## Crystals of four elements compared by maximum zone-centre phonon frequency without LO shift and volume per atom

Calculations with SevenNet-0+D3(BJ) in SevenNet gave the maximum zone-centre phonon frequency without LO shift and volume per atom of the 10 crystals of four elements in this table.

```json
[
  {"crystal": "In4Te2SeS", "structure": "P3m1", "max. phonon at Γ, no LO shift (cm⁻¹)": 225.20, "volume per atom (Å³)": 31.6},
  {"crystal": "Mg2ZnCdS4", "structure": "P3m1", "max. phonon at Γ, no LO shift (cm⁻¹)": 359.90, "volume per atom (Å³)": 22.3},
  {"crystal": "W2MoSe3S3", "structure": "Cm", "max. phonon at Γ, no LO shift (cm⁻¹)": 395.66, "volume per atom (Å³)": 18.7},
  {"crystal": "NaZr2BiO6", "structure": "P4/mmm", "max. phonon at Γ, no LO shift (cm⁻¹)": 763.06, "volume per atom (Å³)": 14.1},
  {"crystal": "BaMgSe2O7", "structure": "Ama2", "max. phonon at Γ, no LO shift (cm⁻¹)": 819.53, "volume per atom (Å³)": 13.4},
  {"crystal": "HfTiPb2O6", "structure": "P4/mmm", "max. phonon at Γ, no LO shift (cm⁻¹)": 737.89, "volume per atom (Å³)": 13.2},
  {"crystal": "Y4HfGe3O14", "structure": "R-3m", "max. phonon at Γ, no LO shift (cm⁻¹)": 767.42, "volume per atom (Å³)": 11.7},
  {"crystal": "LaAlSi2O7", "structure": "C2/m", "max. phonon at Γ, no LO shift (cm⁻¹)": 1050.79, "volume per atom (Å³)": 11.5},
  {"crystal": "YScAlN3", "structure": "P3m1", "max. phonon at Γ, no LO shift (cm⁻¹)": 696.34, "volume per atom (Å³)": 11.3},
  {"crystal": "BaTiAl2O6", "structure": "R32", "max. phonon at Γ, no LO shift (cm⁻¹)": 824.80, "volume per atom (Å³)": 10.8}
]
```

- In4Te2SeS has the largest volume per atom in the table, 31.6 Å³. BaTiAl2O6 has the smallest volume per atom, 10.8 Å³.
- Where the maximum zone-centre phonon frequency without LO shift is higher, the volume per atom tends to be smaller.
- The tendency does not hold for BaMgSe2O7 against YScAlN3. With a maximum zone-centre phonon frequency without LO shift of 819.53 cm⁻¹ against 696.34 cm⁻¹, BaMgSe2O7 still has a volume per atom of 13.4 Å³, which is larger than the 11.3 Å³ of YScAlN3.
- Split the table: 3 crystals contain sulfur, with a mean volume per atom of 24.2 Å³. The others average 12.3 Å³.